A table of calculated mean nearest-neighbour distance and density for crystals that contain mercury

Calculations with Stillinger-Weber in LAMMPS 22 Jul 2025 gave the mean nearest-neighbour distance and density for 13 crystals that contain mercury, which are tabulated below. The column for mean atomic mass followed from the composition alone and did not depend on the calculations.

| crystal | structure | mean nearest-neighbour distance (Å) | density (g/cm³) | mean atomic mass (u) |
|---|---|---|---|---|
| Zn4CdHgS6 | Pm | 2.376 | 4.94 | 63.91 |
| Zn2CdHgSeS3 | Pm | 2.422 | 5.59 | 77.36 |
| Zn5HgSe6 | Pm | 2.463 | 5.87 | 83.44 |
| Zn3Hg2Se3S2 | R3m | 2.456 | 6.30 | 89.84 |
| ZnCd3HgSe5 | Cc | 2.544 | 6.20 | 99.81 |
| Zn2Hg2Se3S | Pm | 2.451 | 6.75 | 100.11 |
| Cd4HgSe5 | I-4 | 2.621 | 6.25 | 104.51 |
| Zn2HgTe3 | Imm2 | 2.668 | 6.58 | 119.02 |
| HgZnTe2 | P6_3mc | 2.678 | 7.01 | 130.29 |
| Hg2TeS | Pmn2_1 | 2.603 | 8.02 | 140.21 |
| Hg5Te3Se2 | R3m | 2.698 | 8.16 | 154.37 |
| Hg4Te3Se | Pmm2 | 2.719 | 8.14 | 158.02 |
| HgTe | P6_3mc | 2.797 | 8.08 | 164.09 |

A higher density was, as a rule, accompanied by a higher mean atomic mass. Against this tendency, the density of Hg5Te3Se2 (8.16 g/cm³) exceeded that of HgTe (8.08 g/cm³), while the mean atomic mass of Hg5Te3Se2, at 154.37 u, was lower than that of HgTe, at 164.09 u. The density of each crystal equals its mean atomic mass over its volume per atom. For masses in u and volumes in Å³, a factor of 1.6605 converts the result to g/cm³. Of the crystals listed, Hg5Te3Se2 had the highest density (8.16 g/cm³) and Zn4CdHgS6 the lowest (4.94 g/cm³). Grouping the crystals showed a mean density of 7.67 g/cm³ for the 6 that contain tellurium, against 5.99 g/cm³ for all others.